## Table of effective electron mass and band gap for crystals of space group I-42d

The table lists the effective electron mass and band gap of 7 crystals of space group I-42d, calculated with r2SCAN+rVV10 in VASP 6.6.1. The geometries used here come from relaxations with PBEsol.

| crystal | electron mass (mₑ) | band gap (eV) |
|---|---|---|
| ZnGeP2 | 0.36 | 1.37 |
| AgInTe2 | 0.06 | 0.52 |
| AlAgTe2 | 0.13 | 1.66 |
| CdGeP2 | 0.10 | 1.28 |
| GaAgTe2 | 0.07 | 0.72 |
| GaAlSb2 | 0.15 | 1.09 |
| MgGeP2 | 0.35 | 1.64 |

The effective electron mass ranges from 0.06 mₑ for AgInTe2 to 0.36 mₑ for ZnGeP2. Crystals with a larger band gap mostly have a larger effective electron mass as well. AlAgTe2 and ZnGeP2 go against this: AlAgTe2 has the larger band gap (1.66 eV against 1.37 eV), yet its effective electron mass is smaller (0.13 mₑ against 0.36 mₑ). Compare AlAgTe2 and MgGeP2: the band gap is 1.66 eV and 1.64 eV, practically the same, but the effective electron mass is 0.13 mₑ and 0.35 mₑ.